Listed below are 6 crystals that contain zirconium with their volume per atom, density and net spin moment per atom, as obtained from PBE calculations in the unnamed plane-wave code.

| crystal | structure | volume per atom (Å³) | density (g/cm³) | net moment per atom (μB) |
|---|---|---|---|---|
| Zr5Mn5Si6 | P31m | 15.76 | 5.92 | 0.536 |
| ZrFe3Mo3Si6 | Cmm2 | 14.43 | 6.33 | 0.493 |
| YZr2V | P3m1 | 23.12 | 5.79 | 0.400 |
| Ba2ZrMnO6 | P4/mmm | 13.56 | 6.33 | 0.300 |
| ZrTi3CrN5 | I4mm | 10.08 | 5.88 | 0.234 |
| ZrTi3VN5 | I4mm | 10.05 | 5.88 | 0.067 |

The volume per atom is largest for YZr2V (23.12 Å³) and smallest for ZrTi3VN5 (10.05 Å³). Crystals with a larger volume per atom tend to have a larger net spin moment per atom. Against the trend, YZr2V, although its volume per atom (23.12 Å³) is larger than that of Zr5Mn5Si6 (15.76 Å³), has a net spin moment per atom of 0.400 μB, which is smaller than the 0.536 μB of Zr5Mn5Si6.